Sulfur interstitials: defect formation energy and maximum gap near the Fermi level

This table covers 12 sulfur interstitials. It shows defect formation energy and maximum gap near the Fermi level. These were computed with r2SCAN, using the unnamed code.

```
crystal      crystal structure                            defect  defect formation energy (eV)  max. gap near the Fermi level (eV)
MnS                      I-4m2  S interstitial, cell of 33 atoms                           4.6                                0.75
ZnS                        R3m  S interstitial, cell of 31 atoms                           4.5                                1.90
ZnGa2S4                    I-4  S interstitial, cell of 36 atoms                           2.1                                2.32
CrCuS2                     R3m  S interstitial, cell of 29 atoms                           1.9                                0.58
Cd4SeS3                   P3m1  S interstitial, cell of 33 atoms                           1.5                                0.89
Cd5SeS4                    R3m  S interstitial, cell of 31 atoms                           1.5                                0.90
Zn3TeSeS                  P3m1  S interstitial, cell of 37 atoms                           1.4                                0.79
ZnCd2Se2S                I-4m2  S interstitial, cell of 31 atoms                           1.3                                1.17
MgZnCd2TeS3                 Pm  S interstitial, cell of 33 atoms                           1.3                                1.35
Y2CS                      R-3m  S interstitial, cell of 29 atoms                           1.3                                0.49
Cd4Hg2Se5S                  Cm  S interstitial, cell of 37 atoms                           1.3                                0.58
Ga3In2P3S3                Pmm2  S interstitial, cell of 34 atoms                           0.8                                1.67
```

The defect formation energy ranges from 0.8 eV for the S interstitial in Ga3In2P3S3 to 4.6 eV for the S interstitial in MnS. Sorting by defect formation energy gives no clear order in maximum gap near the Fermi level. The two look unrelated in this set. The defect energies assume neutral defects. The reference for exchanged atoms is the pure elements.